The table lists the surface energy and mean nearest-neighbour distance of 7 films that contain iridium, which I calculated with PET-OMat-S in UPET.

```
crystal	crystal structure	film	surface energy (J/m²)	mean nearest-neighbour distance (Å)
IrRu(110)	P4/mmm	7.6 Å	3.1	2.6150
Al5Co2NiIr2(110)	P2/m	10.6 Å	2.4	2.4583
AlIr(110)	CsCl type	4.2 Å	2.0	2.5926
IrGeP(010)	Pmn2_1	10.8 Å	1.8	2.3481
NiIrSi2(100)	Pmn2_1	3.4 Å	1.7	2.2538
Al6CoIr5(010)	Cmmm	6.4 Å	1.8	2.5486
NiPd2IrSi2(11-20)	P3m1	5.9 Å	1.6	2.3499
```

The mean nearest-neighbour distance and the surface energy tend to go together: a larger mean nearest-neighbour distance mostly comes with a higher surface energy. An exception to this tendency: AlIr(110) has a mean nearest-neighbour distance of 2.5926 Å, above the 2.4583 Å of Al5Co2NiIr2(110), but its surface energy (2.0 J/m²) is lower than that of Al5Co2NiIr2(110) (2.4 J/m²). At the top of the range in mean nearest-neighbour distance is IrRu(110) with 2.6150 Å, at the bottom NiIrSi2(100) with 2.2538 Å.